Each row of the table is one of 10 films that contain germanium, with its electron affinity and band gap as obtained from HSE06 calculations in the unnamed plane-wave code. The calculations start from structures that were relaxed earlier with r2SCAN.

```
crystal          crystal structure             film  electron affinity (eV)  band gap (eV)
BaAlGeF(101)                P4/nmm            7.7 Å                    1.97            0.4
Si2GeSn(11-20)                 R3m  8.3 Å, H-capped                    3.12            1.8
Mg2Ge(110)            antifluorite           11.2 Å                    3.55            0.6
TiNiGe(110)           half-Heusler            9.9 Å                    4.00            0.3
HgGeS(11-20)                  P3m1           10.7 Å                    4.01            1.4
Si6GeC(11-20)                  R3m            3.7 Å                    4.31            1.1
HfGeSe(100)                 P4/nmm            7.4 Å                    4.42            0.2
Cu2GeTeS2(100)                Imm2            7.8 Å                    4.44            1.2
CuGeAsSe(11-20)                R3m            7.9 Å                    4.61            0.9
Cu2GeS3(100)                  Imm2            5.6 Å                    5.03            0.6
```

In this table, the electron affinity and the band gap show no clear relation to each other. The largest electron affinity in the table belongs to Cu2GeS3(100) (5.03 eV), and the smallest to BaAlGeF(101) (1.97 eV).